Using Quantum ESPRESSO at the HSE06 level, I obtained the band gap, electron affinity and ionisation energy of 8 films with (110) faces, as listed below. Before these calculations, I relaxed the crystal structures with r2SCAN.

| crystal | crystal structure | film | band gap (eV) | electron affinity (eV) | ionisation energy (eV) |
|---|---|---|---|---|---|
| LiCl(110) | rock salt | 7.2 Å | 6.273 | 1.4 | 7.690 |
| LaVO4(110) | I4_1/amd | 7.9 Å | 4.370 | 3.8 | 8.127 |
| NaHS(110) | P2_1/m | 8.7 Å | 4.245 | 1.5 | 5.733 |
| Ba2S3(110) | I4_1md | 8.3 Å | 3.168 | 1.9 | 5.020 |
| Si(110) | Ia-3 | 4.7 Å, H-capped | 2.847 | 2.7 | 5.507 |
| SrH2(110) | fluorite | 8.3 Å | 2.607 | 1.4 | 3.986 |
| BP(110) | zinc blende | 20.8 Å | 1.164 | 4.8 | 6.007 |
| NbN(110) | I4_1md | 6.1 Å | 0.650 | 2.4 | 3.036 |

Crystals with a larger band gap mostly have a higher ionisation energy as well. Not every pair follows this. For Ba2S3(110) the band gap is 3.168 eV and for BP(110) it is 1.164 eV, so Ba2S3(110) has the larger band gap, yet the ionisation energy of Ba2S3(110), 5.020 eV, is lower than that of BP(110), 6.007 eV. The band gap ranges from 0.650 eV for NbN(110) up to 6.273 eV for LiCl(110).